**Maximum zone-centre phonon frequency without LO shift, mean nearest-neighbour distance and longitudinal speed of sound calculated for crystals of three elements**

I calculated the maximum zone-centre phonon frequency without LO shift, mean nearest-neighbour distance and longitudinal speed of sound of 17 crystals of three elements with MACE-MPA-0, using MACE 0.3.16, and collected the results in the following table.

| crystal | structure | max. phonon at Γ, no LO shift (cm⁻¹) | mean nearest-neighbour distance (Å) | longitudinal speed of sound (km/s) |
|---|---|---|---|---|
| CaScSi | P4/nmm | 245 | 2.918 | 5.72 |
| Ta3GaRu2 | P4/mmm | 178 | 2.760 | 4.64 |
| Ni2PdPt | Pmmm | 220 | 2.628 | 4.84 |
| ZrNbSi | P3m1 | 337 | 2.565 | 4.54 |
| Y2Sc2O | P4/mmm | 310 | 2.548 | 5.65 |
| W2MoSi6 | C222 | 430 | 2.546 | 7.97 |
| Co3NiRu3 | R3m | 235 | 2.536 | 6.28 |
| Mo6SiAs | Pm-3 | 287 | 2.532 | 6.32 |
| GaAuSe2 | R3m | 218 | 2.496 | 2.60 |
| SiGe7Sn2 | R3m | 336 | 2.488 | 4.47 |
| Al3As2P | Imm2 | 391 | 2.410 | 6.61 |
| TaNbN2 | Pc | 528 | 2.218 | 6.95 |
| Y2ZrO5 | Pnma | 742 | 2.146 | 6.19 |
| ZrGeO4 | R-3m | 557 | 2.094 | 7.11 |
| ScNbO4 | Cmmm | 745 | 2.027 | 7.88 |
| MoSiC2 | P6_3mc | 659 | 1.925 | 7.35 |
| VCrB4 | Pmma | 936 | 1.893 | 10.22 |

When the crystals were compared, those with a higher maximum zone-centre phonon frequency without LO shift mostly also had a higher longitudinal speed of sound. This did not hold for ZrNbSi and Co3NiRu3. The maximum zone-centre phonon frequency without LO shift of ZrNbSi was higher, 337 cm⁻¹ against 235 cm⁻¹, yet its longitudinal speed of sound was lower, 4.54 km/s against 6.28 km/s.

Another exception was Y2ZrO5 compared with W2MoSi6. With 742 cm⁻¹, Y2ZrO5 had the higher maximum zone-centre phonon frequency without LO shift (against 430 cm⁻¹ for W2MoSi6), yet we obtained a lower longitudinal speed of sound for Y2ZrO5, 6.19 km/s against 7.97 km/s. Of all the crystals in the table, VCrB4 had the highest longitudinal speed of sound (10.22 km/s), and GaAuSe2 had the lowest longitudinal speed of sound (2.60 km/s).